This table lists volume per atom and lattice parameter c for 11 crystals of the CdI2 type, all calculated with CHGNet 0.3.0 in the chgnet package.

| crystal | volume per atom (Å³) | c (Å) |
|---|---|---|
| Cu2Ir | 13.139 | 6.40 |
| Nb2C | 14.403 | 4.94 |
| BaSi2 | 25.886 | 5.44 |
| IrRu2 | 14.196 | 6.66 |
| Al2Cu | 14.760 | 6.29 |
| Pt2Rh | 15.248 | 6.81 |
| RhRu2 | 14.092 | 6.63 |
| PtRu2 | 14.595 | 6.73 |
| Ti2O | 12.491 | 4.78 |
| PdTe2 | 25.436 | 5.29 |
| Al2Co | 13.580 | 6.00 |

Sorting by volume per atom doesn't put lattice parameter c in any recognisable order here. The range of volume per atom runs from 12.491 Å³ for Ti2O up to 25.886 Å³ for BaSi2. Nb2C and PtRu2 show that matching volume per atom doesn't mean matching lattice parameter c: 14.403 Å³ and 14.595 Å³ for volume per atom, but 4.94 Å and 6.73 Å for lattice parameter c.